Using the unnamed code with PBEsol, I obtained volume per atom, effective electron mass and minimum optical phonon frequency for 14 crystals of three elements. These are listed in the table.

```
crystal    structure  volume per atom (Å³)  electron mass (mₑ)  min. optical phonon at Γ (cm⁻¹)
Zn5Cd2Te7        R3m                  29.6                0.08                               20
LiAlTe2        I-42d                  29.5                0.38                               46
Ag2SiSe3      Cmc2_1                  23.9                0.09                               24
Na3BrCl2       P-6m2                  23.6                0.37                               62
Zn6Se5S         P3m1                  21.8                0.11                               33
Al3AsP2        P-4m2                  21.2                0.30                               71
Hf2Pb3O7      I4/mmm                  14.7                0.39                             −103
ZrSnO3          P4mm                  14.2                0.33                             −117
VAg3O4          C2/c                  14.0                1.27                               41
ScAl2N3         P3m1                  11.6                0.84                               79
Sc4InN5         Immm                  11.4                0.29                              118
Li4AgF5       I4/mmm                  10.5                0.89                             −173
Li3PO4          Pnma                   9.8                0.62                               91
NaLi2F3         Immm                   9.6                0.71                              −79
```

The largest effective electron mass in the table belongs to VAg3O4 (1.27 mₑ), the smallest to Zn5Cd2Te7 (0.08 mₑ). In most cases a larger effective electron mass goes along with a smaller volume per atom. An exception is LiAlTe2: its effective electron mass (0.38 mₑ) is larger than that of Sc4InN5 (0.29 mₑ), yet its volume per atom (29.5 Å³) is larger than that of Sc4InN5 (11.4 Å³). The 3 crystals that contain silver have a mean effective electron mass of 0.75 mₑ. The others have a mean of 0.40 mₑ. Where the phonon table shows a negative frequency, the mode is in fact imaginary. This tells me the structure cannot remain stable in this form.